For 9 crystals that contain zirconium, the Fermi velocity, mean nearest-neighbour distance, formation energy and density of states near the Fermi level given below were computed with VASP at the PBEsol level.

\begin{tabular}{lrrrrr}
\hline
crystal & structure & mean Fermi velocity (×10⁵ m/s) & mean nearest-neighbour distance (Å) & formation energy (eV/atom) & DOS within 0.2 eV of the Fermi level (states/eV per atom) \\
\hline
Zr2NO & R-3m & 7.25 & 2.2533 & -2.296 & 0.391 \\
ZrTaB2 & P4/mmm & 7.68 & 2.3470 & -0.546 & 0.315 \\
Zr2CoCu & Pm & 2.29 & 2.6238 & -0.253 & 0.910 \\
ZrHfSi2 & P4/mmm & 3.85 & 2.6597 & -0.674 & 0.239 \\
ZrNi & CsCl type & 4.43 & 2.7422 & -0.366 & 1.126 \\
Zr2GaBi & Amm2 & 3.65 & 2.7480 & -0.421 & 0.368 \\
BaZrPCl & R3m & 2.97 & 2.7505 & -1.320 & 0.422 \\
ZrTiTaV & Pmm2 & 3.04 & 2.7688 & 0.143 & 1.479 \\
ZrNb3 & Cmmm & 3.60 & 2.7942 & 0.059 & 1.595 \\
\hline
\end{tabular}

Among the crystals considered, ZrNb3 has the highest density of states near the Fermi level (1.595 states/eV per atom), while ZrHfSi2 has the lowest (0.239 states/eV per atom). In general, the formation energy is higher where the density of states near the Fermi level is higher, although the relation is not strict. This tendency is not without exceptions. Although Zr2NO has the higher density of states near the Fermi level (0.391 states/eV per atom against 0.315 states/eV per atom for ZrTaB2), its formation energy of -2.296 eV/atom is lower than that of ZrTaB2, -0.546 eV/atom.